# Mean nearest-neighbour distance and density of crystals that contain zirconium

Below are mean nearest-neighbour distance and density for 8 crystals that contain zirconium. The values come from PET-MAD-S 1.6+D3(BJ) calculations run in UPET. The mean atomic mass is not a calculated result. It follows from the formula.

| crystal | mean nearest-neighbour distance (Å) | mean atomic mass (u) | density (g/cm³) |
|---|---|---|---|
| ZrPtGe (half-Heusler) | 2.661 | 119.64 | 10.27 |
| ZrHf3Se8 (P2/m) | 2.666 | 104.87 | 6.92 |
| Zr2HfTiO8 (Immm) | 2.013 | 44.73 | 6.15 |
| Zr3SnSe6S2 (Pm) | 2.625 | 77.53 | 5.13 |
| ZrSnSe2S2 (P3m1) | 2.617 | 72.00 | 4.92 |
| SrCaZrTiO6 (I-4) | 2.077 | 36.28 | 4.87 |
| ZrSiO4 (I-4m2) | 1.824 | 30.55 | 4.48 |
| ZrS3 (P2_1/m) | 2.335 | 46.85 | 3.73 |

Mostly, the mean atomic mass is higher in crystals whose mean nearest-neighbour distance is larger. ZrHf3Se8 and ZrPtGe go against this. ZrHf3Se8 has the larger mean nearest-neighbour distance (2.666 Å against 2.661 Å), yet its mean atomic mass is lower: 104.87 u against 119.64 u. Of all entries, ZrHf3Se8 shows the largest mean nearest-neighbour distance (2.666 Å) and ZrSiO4 the smallest (1.824 Å).